## Crystals that contain germanium: band gaps

Using PBEsol in CP2K 2026.2, I worked out the band gaps for 7 crystals that contain germanium, and these calculated values make up the table below. The geometries come from an earlier relaxation with r2SCAN. It should be said that the mean atomic mass is taken from the formula and is not an output of the calculations.

| crystal | band gap (eV) | mean atomic mass (u) |
|---|---|---|
| HfGeO4 (Cmmm) | 1.6 | 53 |
| ZrSi3Ge2O12 (P1) | 4.4 | 28 |
| Si3Ge3N8 (C2) | 2.9 | 30 |
| NiPd2MoGe2 (P-4m2) | 0.0 | 85 |
| Mn2SiGe (P2_1) | 0.0 | 53 |
| TaW2Ge6 (C222) | 0.0 | 109 |
| SiGeO4 (Cmmm) | 3.0 | 27 |

Crystals whose mean atomic mass is higher mostly turn out to have a smaller band gap. ZrSi3Ge2O12 goes against this. Its mean atomic mass is higher than that of SiGeO4 (28 u against 27 u), yet its band gap is larger (4.4 eV against 3.0 eV). The mean band gap is 3.0 eV for the 3 crystals that contain oxygen and 0.7 eV for all the others.